For 8 point defects in crystals that contain selenium, maximum shift of a host atom, gap between filled and empty levels, defect formation energy and outward shift of the neighbours were calculated with PBE, using GPAW. The results are collected below.

```
crystal	crystal structure	defect	max. shift of a host atom (Å)	gap between filled and empty levels (eV)	defect formation energy (eV)	mean outward shift of neighbours (Å)
KNaLi2Se2	P4mm	Na-on-K antisite, cell of 24 atoms	0.08	2.11	0.1	-0.04
Ga2TeSe	–	Se-on-Te antisite, sheet, cell of 36 atoms	0.07	1.34	-0.6	-0.05
WSeS	–	Se vacancy, sheet, cell of 35 atoms	0.15	1.25	2.2	-0.04
GaCuSeS	I2_12_12_1	S-on-Se antisite, cell of 32 atoms	0.16	0.29	-0.2	-0.10
NbTl3Se2S2	Fmm2	S vacancy, cell of 31 atoms	0.40	0.28	3.7	0.13
LiBiSe2	R-3m	Li-on-Bi antisite, cell of 28 atoms	0.24	0.00	0.3	-0.07
Cd8Te6SeS	Pmm2	Cd vacancy (next to 1 Se and 3 Te), cell of 31 atoms	0.28	0.00	2.7	-0.23
GaCuSe2	I-42d	Ga vacancy, cell of 31 atoms	0.16	0.00	2.3	-0.12
```

At 3.7 eV, the defect formation energy of the S vacancy in NbTl3Se2S2 is the highest in the table. At -0.6 eV, that of the Se-on-Te antisite in Ga2TeSe is the lowest. For most crystals, the larger the maximum shift of a host atom, the higher the defect formation energy. The S-on-Se antisite in GaCuSeS and the Se vacancy in WSeS go against this. The S-on-Se antisite in GaCuSeS has the larger maximum shift of a host atom (0.16 Å against 0.15 Å), yet its defect formation energy, -0.2 eV, is lower than that of the Se vacancy in WSeS, 2.2 eV. A mean defect formation energy of 2.1 eV holds for the 4 crystals that contain sulfur. The rest average 0.5 eV.

Defect energies are given for neutral defects, with atoms exchanged with the pure elements.